## Films with (001) faces and their electron affinity and surface energy

The table below gives the electron affinity and surface energy of 13 films with (001) faces. All values come from PBEsol calculations carried out in GPAW 26.7.0.

```
crystal       crystal structure    film  electron affinity (eV)  surface energy (J/m²)
Na3PS4(001)               I-43m  17.3 Å                    3.40                  0.308
LiScTe4(001)             P2_1/c  13.9 Å                    4.41                  0.336
SrWO4(001)               I4_1/a   8.9 Å                    2.83                  0.472
NaZnF3(001)                Pnma   8.1 Å                    3.57                  0.499
InSe(001)                  Pnnm   6.2 Å                    4.69                  0.552
ZnP2(001)              P4_12_12  18.4 Å                    3.66                  0.611
LaNbO4(001)              I4_1/a   5.8 Å                    2.64                  0.697
TiWO4(001)               P2_1/c   9.8 Å                    4.69                  0.957
RhSbS(001)                P2_13   9.0 Å                    4.76                  1.137
YNbO4(001)                 P2_1   5.3 Å                    1.24                  1.803
MgHf2O5(001)               Cmcm   5.2 Å                    2.19                  1.903
ZrO2(001)              P4_2/mnm   8.1 Å                    2.19                  1.956
GeSnO4(001)             P-42_1m  18.3 Å                    5.74                  2.368
```

Among these crystals, GeSnO4(001) has the highest surface energy, 2.368 J/m², and Na3PS4(001) the lowest, 0.308 J/m². Knowing the electron affinity of a crystal in this table tells little about its surface energy. If we separate the 7 crystals that contain oxygen from the rest, their mean surface energy is 1.451 J/m², against 0.574 J/m² for the remainder.